The table below lists the Young's modulus and longitudinal speed of sound of 16 crystals of three elements. All values were calculated with PBEsol in the unnamed plane-wave code.

```
crystal      structure  Young's modulus (GPa)  longitudinal speed of sound (km/s)
BaSO4             Cmcm                     46                               4.291
Ce2CuO4         I4/mmm                    174                               5.745
ZnCdO2              Cm                     73                               4.990
Pb2TeO5           C2/m                     36                               2.700
NbMoN2           P-31m                    488                               8.320
Ti6SiGe2         P-62m                    208                               6.855
ZnCd2O3         Cmc2_1                     63                               4.754
In4SbP3          P-43m                     70                               4.307
Pt6SiGe2         P-62m                    129                               4.096
MgCdGe    half-Heusler                     59                               3.967
In2BiAs          P-4m2                     48                               3.231
Lu4SeS3          Pm-3m                    114                               4.199
Si2Ge3C           P3m1                    143                               6.231
KGdTe2            R-3m                     43                               3.107
NbMo2N3         P6_322                    549                               8.545
Li9Sb2As          Immm                     69                               4.763
```

- The longitudinal speed of sound ranges from 2.700 km/s for Pb2TeO5 to 8.545 km/s for NbMo2N3.
- The longitudinal speed of sound and the Young's modulus mostly move in the same direction. A crystal with a higher longitudinal speed of sound usually also has a higher Young's modulus.
- Comparing ZnCd2O3 with Pt6SiGe2 shows an exception. The longitudinal speed of sound of ZnCd2O3 is higher (4.754 km/s against 4.096 km/s), while its Young's modulus is lower (63 GPa against 129 GPa).
- The same departure from the tendency is seen for Li9Sb2As relative to Lu4SeS3. Li9Sb2As has a higher longitudinal speed of sound, 4.763 km/s as opposed to 4.199 km/s. Its Young's modulus is nevertheless lower, at 69 GPa compared with 114 GPa for Lu4SeS3.